**Electron affinity, minimum direct gap and ionisation energy of films that contain aluminium**

Below are 7 films that contain aluminium with their electron affinity, minimum direct gap and ionisation energy. All values were calculated with LDA using Quantum ESPRESSO 7.5. Structures come from an earlier relaxation with PBEsol.

| crystal | crystal structure | film | electron affinity (eV) | minimum direct gap (eV) | ionisation energy (eV) |
|---|---|---|---|---|---|
| InAlSb2(11-20) | R3m | 11.2 Å | 4.367 | 0.700 | 4.90 |
| AlInSbP(11-20) | R3m | 8.4 Å | 4.284 | 1.002 | 5.15 |
| ScAlN2(110) | P4/mmm | 4.3 Å | 2.744 | 1.067 | 3.81 |
| AlGa4As4P(100) | I-4m2 | 8.0 Å | 4.340 | 1.192 | 5.27 |
| Al4GaP5(11-20) | R3m | 7.7 Å | 4.617 | 1.472 | 5.85 |
| AlAgSe2(110) | I-42d | 10.4 Å | 4.412 | 1.635 | 5.99 |
| Al2O3(11-20) | R-3c | 4.8 Å | 4.089 | 2.932 | 7.02 |

On the whole, the ionisation energy rises with the minimum direct gap. ScAlN2(110) and InAlSb2(11-20) run against this: ScAlN2(110) has the larger minimum direct gap (1.067 eV against 0.700 eV), yet its ionisation energy is lower, 3.81 eV against 4.90 eV. The largest minimum direct gap belongs to Al2O3(11-20) and the smallest minimum direct gap to InAlSb2(11-20).